## Values of density and mean nearest-neighbour distance for crystals of space group Imm2 that contain carbon

We calculated the density and mean nearest-neighbour distance of 18 crystals of space group Imm2 that contain carbon with PET-MAD-S 1.6, using UPET 0.3.1, and collected the results in this table. No calculation is needed for the mean atomic mass, since the formula fixes it.

| crystal | density (g/cm³) | mean atomic mass (u) | mean nearest-neighbour distance (Å) |
|---|---|---|---|
| Hf2Nb3SiCN3 | 9.464 | 72 | 2.23 |
| GePbC14 | 5.826 | 28 | 1.59 |
| Si3GeC2 | 3.831 | 30 | 1.99 |
| Nb2CN | 7.815 | 53 | 2.23 |
| Zr2NbCN2 | 7.287 | 53 | 2.25 |
| HfTa2Nb2C5 | 11.464 | 79 | 2.23 |
| GeSnPb2C2 | 8.038 | 105 | 2.31 |
| Hf2NbCN2 | 11.652 | 82 | 2.24 |
| Zr2HfCN2 | 9.031 | 67 | 2.29 |
| Hf2Mo3SiCN3 | 9.357 | 73 | 2.16 |
| HfNb2Mo2C5 | 9.249 | 62 | 2.21 |
| Li3SiC2 | 1.337 | 12 | 1.86 |
| Si3Ge2C | 3.963 | 40 | 2.07 |
| HfTaMoC3 | 12.178 | 82 | 2.21 |
| Ti3WCN | 7.771 | 59 | 2.05 |
| Ti2NbCN2 | 6.178 | 38 | 2.13 |
| GeC3 | 5.255 | 27 | 1.64 |
| Si5Ge2Sn2C | 4.251 | 54 | 2.32 |

- There is a general tendency here: the mean nearest-neighbour distance is mostly larger where the mean atomic mass is higher.
- HfTaMoC3 doesn't follow this tendency: its mean atomic mass is higher than that of Si5Ge2Sn2C (82 u against 54 u), yet its mean nearest-neighbour distance is smaller (2.21 Å against 2.32 Å).
- At 2.32 Å, the mean nearest-neighbour distance of Si5Ge2Sn2C is the largest mean nearest-neighbour distance here. The smallest mean nearest-neighbour distance is that of GePbC14, at 1.59 Å.
- Going down a group, as in Ti2NbCN2 2.13 Å, Zr2NbCN2 2.25 Å, Hf2NbCN2 2.24 Å, the mean nearest-neighbour distance doesn't change in one direction throughout.